For 6 crystals of space group R3m we collect here the Fermi velocity and density of states near the Fermi level, obtained from calculations with PBE in GPAW 26.7.0. These calculations start from structures previously relaxed with rev-vdW-DF2. The mean atomic mass column needs no calculation, since it is fixed by the formula of each crystal.

```
crystal,mean Fermi velocity (×10⁵ m/s),DOS within 0.2 eV of the Fermi level (states/eV per atom),mean atomic mass (u)
RuPbN2,2.35,0.613,84.07
CrPI,2.43,0.605,69.96
RuSnN2,2.60,0.410,61.95
BaRuN2,2.64,0.559,66.60
CaRuN2,2.86,0.422,42.29
GePbAs2,3.32,0.152,107.42
```

In this set, no crystal exceeds RuPbN2 in density of states near the Fermi level (0.613 states/eV per atom), and none falls below GePbAs2 (0.152 states/eV per atom). As a rule, crystals with a higher Fermi velocity tend to have a lower density of states near the Fermi level, though the tendency is not strict. One exception is BaRuN2: its Fermi velocity of 2.64 ×10⁵ m/s is higher than that of RuSnN2 (2.60 ×10⁵ m/s), but its density of states near the Fermi level, 0.559 states/eV per atom, is higher than the 0.410 states/eV per atom of RuSnN2.